**Computed density, lattice parameter a and formation energy across crystals of space group R3m that contain antimony**

The density, lattice parameter a and formation energy of 13 crystals of space group R3m that contain antimony were computed in SIESTA at the WC level and are listed here. No calculation enters the mean atomic mass, which the formula alone fixes.

| crystal | density (g/cm³) | a (Å) | mean atomic mass (u) | formation energy (eV/atom) |
|---|---|---|---|---|
| In5Sb4As | 5.57 | 4.577 | 113.6 | −0.093 |
| AlIn3Sb4 | 5.28 | 4.571 | 107.3 | −0.071 |
| GaInSb2 | 5.55 | 4.486 | 107.0 | −0.083 |
| Ga3InSb4 | 5.49 | 4.422 | 101.4 | −0.096 |
| InAlSb2 | 4.96 | 4.502 | 96.3 | −0.097 |
| GaInSbAs | 5.42 | 4.338 | 95.3 | −0.096 |
| AlGa3Sb4 | 5.13 | 4.359 | 90.4 | −0.127 |
| AlSb6As3P4 | 4.40 | 3.832 | 79.0 | 0.150 |
| ZnAlSbSe | 4.58 | 4.239 | 73.3 | −0.335 |
| CuSbSeO | 6.22 | 4.002 | 70.1 | −0.395 |
| B5Sb4As | 5.87 | 3.667 | 61.6 | 0.312 |
| Al5Sb2P3 | 3.25 | 4.077 | 47.1 | −0.337 |
| B5Sb2P3 | 4.53 | 3.428 | 39.0 | 0.017 |

The largest lattice parameter a in the table belongs to In5Sb4As, at 4.577 Å, and the smallest to B5Sb2P3, at 3.428 Å. Crystals with a larger lattice parameter a mostly have a higher mean atomic mass as well. Compare Al5Sb2P3 with AlSb6As3P4: the lattice parameter a is 4.077 Å against 3.832 Å, while the mean atomic mass is 47.1 u against 79.0 u, so Al5Sb2P3 has the lower mean atomic mass despite the larger lattice parameter a. Averaged over the 6 crystals that contain indium, the lattice parameter a is 4.483 Å, against 3.943 Å for the rest. These calculations say nothing about whether each crystal can be made, and some of them exist only on paper.